The following table gives calculated values of density of states near the Fermi level and Fermi velocity for 12 crystals that contain platinum. The calculations were carried out in FLEUR at the WC level. As a preliminary step, the crystal structures had been relaxed with PBEsol, and these structures were then used unchanged. No calculation was needed for the mean atomic mass, which is obtained directly from the chemical formula.

| crystal | DOS within 0.2 eV of the Fermi level (states/eV per atom) | mean Fermi velocity (×10⁵ m/s) | mean atomic mass (u) |
|---|---|---|---|
| TiPtSi2 (Pmmm) | 0.545 | 4.5 | 75 |
| NiPtSiGe (P4mm) | 0.266 | 6.1 | 89 |
| Co2PdPt (C2/m) | 1.065 | 3.2 | 105 |
| CoPdPt (P3m1) | 1.043 | 3.9 | 120 |
| TiPt (Pmma) | 0.989 | 3.4 | 121 |
| Ag3Pt (Pmmm) | 0.345 | 7.8 | 130 |
| CdFePtPb (P4mm) | 0.982 | 2.7 | 143 |
| LuIn2Pt (P4/mmm) | 0.537 | 7.0 | 150 |
| CuHgPt2 (Heusler) | 0.255 | 7.7 | 164 |
| LaPt (Cmcm) | 0.726 | 5.5 | 167 |
| GdPt3 (Cu3Au type) | 0.666 | 4.2 | 186 |
| HfPt (CsCl type) | 0.779 | 6.5 | 187 |

Crystals with a higher Fermi velocity tend to have a lower density of states near the Fermi level, although the trend is not strict. An exception to the trend appears when HfPt is compared with TiPtSi2. The Fermi velocity of HfPt, 6.5 ×10⁵ m/s, is higher than that of TiPtSi2, 4.5 ×10⁵ m/s, and still its density of states near the Fermi level is higher, 0.779 states/eV per atom against 0.545 states/eV per atom. At the upper end of the Fermi velocity values stands Ag3Pt with 7.8 ×10⁵ m/s, and at the lower end stands CdFePtPb with 2.7 ×10⁵ m/s.